Below, the density of states near the Fermi level, volume per atom and density are listed for 14 crystals of space group P3m1 that contain sulfur. These values were obtained from calculations with PBE+D3(BJ) in GPAW.

| crystal | DOS within 0.2 eV of the Fermi level (states/eV per atom) | volume per atom (Å³) | density (g/cm³) |
|---|---|---|---|
| KGaSeS | 0.7 | 28.7 | 3.183 |
| GaIn2S4 | 0.4 | 23.9 | 4.246 |
| ZrVSe2S2 | 0.3 | 20.3 | 4.965 |
| V2TeSe2S | 0.5 | 19.7 | 5.901 |
| NbMoSe2S2 | 0.5 | 19.1 | 5.963 |
| NbMo2Se3S3 | 0.3 | 18.6 | 6.119 |
| TaSn2Se3S3 | 0.2 | 22.4 | 6.176 |
| VMoTe2S2 | 0.3 | 20.0 | 6.442 |
| ZrTaTeS3 | 0.8 | 21.2 | 6.477 |
| W2SnS6 | 0.1 | 18.8 | 6.678 |
| HfMoTeS3 | 0.6 | 20.4 | 6.765 |
| AuBiS2 | 0.2 | 26.6 | 7.350 |
| ReSnSe3S | 0.6 | 21.5 | 7.389 |
| TaWSe2S2 | 0.4 | 19.3 | 8.431 |

When the crystals are compared by volume per atom and by density, no clear connection between the two is found. Density is obtained as the mean atomic mass divided by the volume per atom. With the mass in u and the volume in Å³, the result is multiplied by 1.6605 to give g/cm³.